### Summary of band gap, effective electron mass and effective hole mass for crystals that contain sulfur

For 6 crystals that contain sulfur, the band gap, effective electron mass and effective hole mass were calculated with EV93 in VASP. The results are given in the following table. Prior to these calculations, all structures were relaxed with HSE06. Unlike the other columns, the mean atomic mass derives from the chemical formula alone.

```
crystal,band gap (eV),electron mass (mₑ),mean atomic mass (u),hole mass (mₑ)
AlGaAg2S4 (I-4),2.15,0.25,55.09,0.940
AlGaAg2S4 (P222_1),2.11,0.25,55.09,0.914
Sc2TeS2 (Immm),1.09,0.86,56.33,0.302
ZnGa4As4S (R3m),1.07,0.08,67.60,0.182
Zn2HgS3 (P1),1.18,0.21,71.25,0.623
ZnIn4As4S (R3m),0.36,0.04,85.64,0.108
```

The largest effective electron mass in the table belongs to Sc2TeS2 (0.86 mₑ). The smallest belongs to ZnIn4As4S (0.04 mₑ). The mean atomic mass tends to decrease as the effective electron mass increases. Crystals whose effective electron mass is larger mostly show a lower mean atomic mass.

One exception is Sc2TeS2, compared with AlGaAg2S4 (I-4). Although the effective electron mass of Sc2TeS2 is larger (0.86 mₑ against 0.25 mₑ), its mean atomic mass (56.33 u) is higher than that of AlGaAg2S4 (I-4) (55.09 u). Separating the 3 crystals that contain zinc from the rest gives mean effective electron masses of 0.11 mₑ and 0.45 mₑ, respectively.